We consider 12 point defects in crystals that contain aluminium. Their maximum shift of a host atom and maximum gap near the Fermi level were calculated at the PBE level with GPAW and are listed in the table.

```
crystal    crystal structure                                                      defect  max. shift of a host atom (Å)  max. gap near the Fermi level (eV)
AlAs                wurtzite                           Cu interstitial, cell of 37 atoms                          0.056                                 0.4
AlGaInAs3                 Cm           Al-on-Ga antisite (site 2 of 2), cell of 24 atoms                          0.021                                 0.3
Al5AsP4                  I-4                                As vacancy, cell of 39 atoms                          0.253                                 1.4
Al5GaAs6                  Cm                  As vacancy (site 4 of 6), cell of 35 atoms                          0.434                                 0.4
AlGaCu2S4              P-3m1                            F interstitial, cell of 33 atoms                          0.181                                 0.8
Al2AsP                 P-4m2                          P-on-As antisite, cell of 32 atoms                          0.065                                 1.3
AlGaS3                  C2/m         S vacancy (next to 3 Al and 1 Ga), cell of 29 atoms                          0.897                                 1.3
Ca4Al6O13              I-43m                   O vacancy (4-fold site), cell of 45 atoms                          0.132                                 2.7
Al2CdSe4              spinel                           Cd interstitial, cell of 29 atoms                          1.840                                 0.6
Al2SbP                   R3m  Sb-on-Al antisite (next to 3 P and 1 Sb), cell of 28 atoms                          0.335                                 0.6
Cr4AlCuS8              F-43m         S vacancy (next to 1 Al and 3 Cr), cell of 27 atoms                          0.364                                 0.3
GaAlAs2                   C2                  Ga vacancy (site 2 of 2), cell of 35 atoms                          0.273                                 0.9
```

Of all entries, the Cd interstitial in Al2CdSe4 shows the largest maximum shift of a host atom and the Al-on-Ga antisite in AlGaInAs3 the smallest, at 1.840 Å and 0.021 Å respectively. For these crystals, knowing the maximum shift of a host atom says little about the maximum gap near the Fermi level. A mean maximum shift of a host atom of 0.184 Å is found for the 6 crystals that contain arsenic, compared with 0.625 Å for the rest.